We computed effective electron mass, effective hole mass and band gap with SCAN in VASP for 15 crystals that contain scandium, and the table gives the results. Before these calculations, the crystal structures were relaxed with a different method, r2SCAN. Unlike the other columns, the mean atomic mass needs no calculation, since the formula fixes it.

```
crystal      structure  electron mass (mₑ)  hole mass (mₑ)  mean atomic mass (u)  band gap (eV)
YSc4N5            R-3m                0.23             0.4                    34          0.339
Sc2GeTe2Se2      I-4m2                0.38             0.4                    82          0.358
YSc2AlN4          C2/m                0.32             0.4                    33          0.763
Sc3Ti2N3O4       I-4m2                0.82             0.4                    28          0.838
Sc3Al2InN6          Cm                0.46             0.4                    32          1.631
ScAl4InN6         C2/m                0.60             0.5                    29          2.916
YScAl4N6            Cm                0.44             0.5                    27          1.807
Y2Sc4AlGaN8         P1                0.33             0.5                    35          0.957
Sc3InN4         P2_1/m                0.46             0.6                    38          1.218
LaYSc2O6        P4/mmm                0.62             0.7                    41          3.018
LaScB2S6           R-3                1.07             0.7                    40          2.299
ScInO3            R-3c                0.36             0.8                    42          2.480
LaSc3O6           Imm2                2.12             1.1                    37          4.136
Sc3Ge2N3O4       I-4m2                0.95             1.1                    32          1.675
ScAlN2              Cm                1.07             2.9                    25          3.626
```

There is a clear tendency in the table for a larger band gap to come with a larger effective hole mass. The tendency does not hold for ScAl4InN6 compared with Sc3Ge2N3O4. Although the band gap of ScAl4InN6 is larger, at 2.916 eV against 1.675 eV, its effective hole mass of 0.5 mₑ is smaller than the 1.1 mₑ of Sc3Ge2N3O4.